The following table holds results for 10 crystals of space group C222, namely their density and lattice parameter a. These were computed with PBE in the unnamed plane-wave code. The mean atomic mass is taken from the formula of each crystal and does not come from the calculations.

\begin{tabular}{lrrr}
\hline
crystal & mean atomic mass (u) & density (g/cm³) & a (Å) \\
\hline
AuHgPb8 & 206 & 11.0 & 7.14 \\
Ge2CO6 & 28 & 3.5 & 5.08 \\
CdAuPb8 & 197 & 10.5 & 7.13 \\
Ga8AuSb & 88 & 7.1 & 6.27 \\
Si2CO6 & 18 & 2.6 & 4.92 \\
Cd6TeSeS4 & 84 & 5.0 & 6.09 \\
Sn2Se6C & 80 & 3.8 & 6.61 \\
ZrTi2VO8 & 30 & 4.1 & 5.44 \\
Sn2CO6 & 38 & 3.8 & 5.47 \\
Al8Cu2AgAu & 54 & 5.5 & 5.19 \\
\hline
\end{tabular}

As a general tendency, the lattice parameter a and the mean atomic mass rise together: crystals whose lattice parameter a is larger usually have a higher mean atomic mass. Ga8AuSb and Sn2Se6C are one counterexample. The lattice parameter a of Sn2Se6C (6.61 Å) is larger than that of Ga8AuSb (6.27 Å), but the mean atomic mass of Sn2Se6C (80 u) is lower than that of Ga8AuSb (88 u). If only the 4 crystals that contain oxygen are considered, the mean lattice parameter a is 5.23 Å. The remaining crystals give a mean of 6.41 Å.